Table of volume per atom, formation energy and band gap for crystals of four elements

The volume per atom, formation energy and band gap listed here for 11 crystals of four elements are calculated values (LDA, SIESTA).

```
crystal      structure  volume per atom (Å³)  formation energy (eV/atom)  band gap (eV)
TaNb3Bi2As2       Pmm2                  19.6                       −0.11          0.000
Al3In2As3P2        R3m                  23.5                       −0.38          0.875
NbReSe3S          P3m1                  19.4                       −0.60          0.000
Li2CuPS4           I-4                  17.7                       −0.86          2.027
CdSnAsP            R3m                  26.2                       −0.03          0.000
GaTlTeSe        P4/mbm                  26.9                       −0.43          0.371
ScIn2Sb2As       P-6m2                  32.3                       −0.20          0.000
MgZn6CdO8           Cm                  12.0                       −1.82          0.992
Hg4Te2SeS       P4/mmm                  24.3                       −0.12          0.000
Na2CaH2Cl2      P4/mmm                  21.3                       −1.32          2.214
TaVMo2O11          R3m                  14.1                       −2.50          1.311
```

On the whole, the band gap is smaller for crystals whose formation energy is higher. An exception: Al3In2As3P2 has a higher formation energy than NbReSe3S (−0.38 eV/atom against −0.60 eV/atom), yet its band gap is larger (0.875 eV against 0.000 eV). Mean band gap: 0.124 eV for the 3 crystals that contain selenium, 0.927 eV for the remaining ones.

Densities calculated with LDA tend to be slightly too high, because the volumes are usually slightly too small.